Calculated gap between filled and empty levels and defect formation energy of point defects in crystals that contain hafnium

We begin with a table of 15 point defects in crystals that contain hafnium. It shows the gap between filled and empty levels and defect formation energy of each crystal, calculated in VASP with r2SCAN.

| crystal | crystal structure | defect | gap between filled and empty levels (eV) | defect formation energy (eV) |
|---|---|---|---|---|
| Hf3Si3P8 | C2 | P vacancy (site 4 of 4), cell of 27 atoms | 0.00 | 1.262 |
| HfNb2O6 | P4_2/mnm | Nb vacancy, cell of 35 atoms | 0.00 | 2.245 |
| HfO2 | P4_2/mnm | Hf vacancy, cell of 23 atoms | 0.00 | 7.088 |
| HfSiC2 | R3m | H interstitial, cell of 29 atoms | 0.00 | 0.998 |
| HfTi3Ni4Si4 | P-43m | Ni-on-Si antisite (site 2 of 2), cell of 24 atoms | 0.00 | 3.414 |
| HfTi2Si3C6 | P31m | Ti vacancy, cell of 35 atoms | 0.00 | 7.864 |
| RbHf2GaO6 | P4/mmm | Ga-on-Hf antisite, cell of 30 atoms | 0.02 | 7.304 |
| ZrHf2Ni4Sb4 | I-42m | Ni vacancy, cell of 32 atoms | 0.53 | 1.390 |
| HfSi7C8 | Pm | Si-on-C antisite (site 2 of 8), cell of 32 atoms | 0.87 | 4.334 |
| HfSn3O8 | C222 | Hf interstitial, cell of 37 atoms | 0.92 | 0.825 |
| Mg4HfTiO8 | P222_1 | O vacancy (site 2 of 4), cell of 27 atoms | 0.99 | 6.942 |
| SrHfO3 | Pnma | O vacancy (site 1 of 2), cell of 39 atoms | 1.17 | 7.302 |
| BaSrHf2O6 | Cmmm | O interstitial, cell of 31 atoms | 1.45 | 2.765 |
| ZrHf2GeO8 | P2/m | Ge-on-Hf antisite, cell of 24 atoms | 2.80 | 6.706 |
| ZrHfO4 | P-4m2 | Hf-on-Zr antisite, cell of 24 atoms | 4.89 | -0.315 |

If we separate the 3 crystals that contain zirconium from the rest, we find an average gap between filled and empty levels of 2.74 eV for this group and 0.45 eV for the remaining crystals. If we compare gap between filled and empty levels and defect formation energy, no consistent pattern emerges in this set.

All defects in this section are neutral. Their energies are given for atoms exchanged with the pure elements.